**Crystals that contain silver: Young's modulus, Debye temperature and volume per atom**

For 8 crystals that contain silver, the Young's modulus, Debye temperature and volume per atom were calculated with MACE-MPA-0+D3(BJ) using MACE, and the results are collected in the table below.

| crystal | structure | Young's modulus (GPa) | elastic Debye temperature (K) | volume per atom (Å³) |
|---|---|---|---|---|
| AgI | wurtzite | 12.0 | 89.33 | 34.5 |
| CsAgO | Cmcm | 19.1 | 130.91 | 29.5 |
| InAgTeS | C2 | 27.4 | 146.47 | 28.5 |
| InAgTeS | P1 | 29.1 | 151.04 | 28.6 |
| CuAgCl2 | P4/mmm | 22.2 | 153.25 | 18.9 |
| NaAl2AgSe4 | I-4 | 23.7 | 163.96 | 24.9 |
| Zn2Ag4Si2S7O | P1 | 40.8 | 224.65 | 19.4 |
| ScAl2Ag3O6 | C2/m | 165.8 | 472.67 | 12.1 |

A tendency can be observed for the Young's modulus to be higher in crystals whose Debye temperature is higher, though not without exceptions. Compared with InAgTeS (C2), CuAgCl2 has the higher Debye temperature (153.25 K against 146.47 K) and nevertheless the lower Young's modulus (22.2 GPa against 27.4 GPa), contrary to the tendency. The 3 crystals that contain oxygen have a mean Young's modulus of 75.2 GPa, against 22.9 GPa for the remaining crystals. The Young's modulus ranges from 12.0 GPa for AgI to 165.8 GPa for ScAl2Ag3O6.